# Electron affinity, surface energy relative to the bulk and H2 and minimum direct gap of films that contain silicon

This table records the calculated electron affinity, surface energy relative to the bulk and H2 and minimum direct gap for 12 films that contain silicon. All calculations were done with PBE in VASP.

| crystal | crystal structure | film | electron affinity (eV) | surface energy against bulk and H2 (J/m²) | minimum direct gap (eV) |
|---|---|---|---|---|---|
| SiC(10-10) | wurtzite | 8.0 Å, H-capped | 1.988 | -0.047 | 3.15 |
| SiGe(110) | zinc blende | 6.0 Å, H-capped | 3.200 | 0.209 | 1.55 |
| Si2Sn(100) | I-4m2 | 6.2 Å, H-capped | 3.663 | 0.198 | 0.98 |
| Si4GeSn(010) | Imm2 | 6.1 Å, H-capped | 3.524 | 0.180 | 1.09 |
| SiGeSn2(110) | C2/m | 6.1 Å, H-capped | 3.571 | 0.477 | 1.66 |
| Si3Ge2Sn(11-20) | P3m1 | 4.1 Å, H-capped | 3.017 | 0.158 | 2.04 |
| SiGe2Sn(11-20) | R3m | 8.3 Å, H-capped | 3.638 | 0.218 | 1.16 |
| Si3Sn(100) | Pmma | 4.0 Å, H-capped | 3.497 | 0.149 | 1.34 |
| SiSn(100) | Pmm2 | 14.9 Å, H-capped | 3.790 | 0.188 | 0.68 |
| Si3Ge(100) | P2/m | 6.4 Å, H-capped | 3.516 | 0.172 | 1.41 |
| Si2Ge(001) | C2/m | 4.5 Å, H-capped | 3.315 | 0.302 | 1.86 |
| SiGe3Sn2(11-20) | P3m1 | 8.5 Å, H-capped | 3.767 | 0.266 | 0.98 |

Of the crystals in the table, SiC(10-10) had the largest minimum direct gap, at 3.15 eV, and SiSn(100) the smallest minimum direct gap, at 0.68 eV. The electron affinity and the minimum direct gap mostly ran in opposite directions: crystals with a larger electron affinity generally showed a smaller minimum direct gap. Against this tendency, SiGeSn2(110) had a larger electron affinity than Si3Sn(100) (3.571 eV against 3.497 eV) but a minimum direct gap that was larger (1.66 eV against 1.34 eV).